# Films that contain titanium: surface energy, work function and mean nearest-neighbour distance

Calculations with PBEsol in VASP 6.6.1 give the surface energy, work function and mean nearest-neighbour distance for the 15 films that contain titanium in the table below.

| crystal | crystal structure | film | surface energy (J/m²) | work function (eV) | mean nearest-neighbour distance (Å) |
|---|---|---|---|---|---|
| Ti4CN3(110) | P4/mmm | 6.3 Å | 1.5 | 3.17 | 2.0503 |
| ZrTiSi4(110) | C2/m | 10.5 Å | 2.1 | 3.25 | 2.4828 |
| TiMoN(11-20) | P3m1 | 4.5 Å | 2.8 | 3.36 | 1.9708 |
| Zr2HfTiN2(010) | Amm2 | 15.2 Å | 2.4 | 3.38 | 2.1578 |
| Ti2NCl(10-10) | P-3m1 | 5.3 Å | 0.5 | 3.38 | 2.2122 |
| TiNbO4(100) | Imm2 | 7.8 Å | 0.6 | 3.42 | 1.8439 |
| Ti2Mo3(100) | C2/m | 12.7 Å | 2.5 | 3.51 | 2.5772 |
| Ti2Pd3(001) | Cmcm | 4.6 Å | 1.7 | 4.42 | 2.5065 |
| TiAlCoNi(110) | P4mm | 8.3 Å | 1.8 | 4.43 | 2.4231 |
| TiFe(110) | CsCl type | 16.5 Å | 2.8 | 4.51 | 2.4754 |
| ZrTiPt2Si2(100) | Pmn2_1 | 5.8 Å | 2.5 | 4.52 | 2.4842 |
| TiSi2(001) | Cmcm | 8.9 Å | 1.8 | 4.54 | 2.4650 |
| HfTiSi4(010) | Amm2 | 7.2 Å | 2.2 | 4.55 | 2.4859 |
| Ti2NbWO8(001) | Immm | 3.4 Å | 1.1 | 4.84 | 1.9208 |
| Ti2SnBrN3(110) | P4/mmm | 6.5 Å | 0.3 | 4.93 | 2.1555 |

The work function is largest for Ti2SnBrN3(110), at 4.93 eV, and smallest for Ti4CN3(110), at 3.17 eV. If we sort the crystals by surface energy, their work function follows no clear pattern.